### Crystals that contain bromine: densities of states near the Fermi level

We calculated the densities of states near the Fermi level of 6 crystals that contain bromine with rev-vdW-DF2, using CP2K, and collected the results in the table below. The crystal structures used here had been relaxed beforehand with PBE+D3(BJ). The mean atomic mass column is derived from the formula alone and is not part of the computed results.

```
crystal,structure,DOS within 0.2 eV of the Fermi level (states/eV per atom),mean atomic mass (u)
WPBr,P-6m2,0.822,98
WSbBr,P-6m2,0.747,129
WAsBr,P-6m2,0.739,113
Ru2I3Br3,Amm2,0.777,103
WBiBr,P-6m2,0.825,158
TaPtAs2Br2,Pm,0.370,114
```

The highest density of states near the Fermi level in the table belongs to WBiBr (0.825 states/eV per atom), and the lowest to TaPtAs2Br2 (0.370 states/eV per atom). The density of states near the Fermi level does not follow the mean atomic mass in any obvious way here. The series WPBr 0.822 states/eV per atom, WAsBr 0.739 states/eV per atom, WSbBr 0.747 states/eV per atom, WBiBr 0.825 states/eV per atom differs in one element only, taken further down the same group each time. The density of states near the Fermi level goes up at some steps and down at others. The mean atomic mass barely differs between WAsBr (113 u) and TaPtAs2Br2 (114 u), yet the density of states near the Fermi level is 0.739 states/eV per atom for the first and 0.370 states/eV per atom for the second.